The table below lists defect formation energy, outward shift of the neighbours and maximum shift of a host atom for 9 point defects in crystals that contain phosphorus, all calculated at the PET-OMAD-S level with UPET.

```
crystal    crystal structure                                                               defect  defect formation energy (eV)  mean outward shift of neighbours (Å)  max. shift of a host atom (Å)
InP                    I-4m2  In vacancy, +2% biaxial strain in the (001) plane, cell of 31 atoms                          4.35                                  -0.2                            0.2
TaNbAsP                 Imm2                                         As vacancy, cell of 35 atoms                          3.78                                   0.0                            0.0
AlGaPN                  P3m1                                         Ga vacancy, cell of 35 atoms                          3.12                                   0.3                            0.4
NiMoP                  P-62m                                   P-on-Mo antisite, cell of 27 atoms                          2.25                                   0.0                            0.4
Ga6SbAsP4               C222                    As-on-Ga antisite (next to 4 P), cell of 48 atoms                          2.02                                   0.1                            0.1
CaPd2P2               I4/mmm                                         Pd vacancy, cell of 24 atoms                          1.02                                   0.0                            0.1
GaInP2                   R3m                                  Ga-on-In antisite, cell of 28 atoms                         -0.49                                  -0.1                            0.2
Al2PN                   R-3m                                         Al vacancy, cell of 27 atoms                         -0.85                                  -0.1                            0.7
Al3GaPN3                P3m1                                  Al-on-Ga antisite, cell of 32 atoms                         -1.64                                   0.0                            0.1
```

At 4.35 eV, the defect formation energy of the In vacancy in InP is the highest in the set, while the Al-on-Ga antisite in Al3GaPN3 comes lowest with -1.64 eV. As far as this table goes, knowing the maximum shift of a host atom says little about the defect formation energy. Averaged over the 3 crystals that contain aluminium, the defect formation energy is 0.21 eV, compared with 2.15 eV for all others.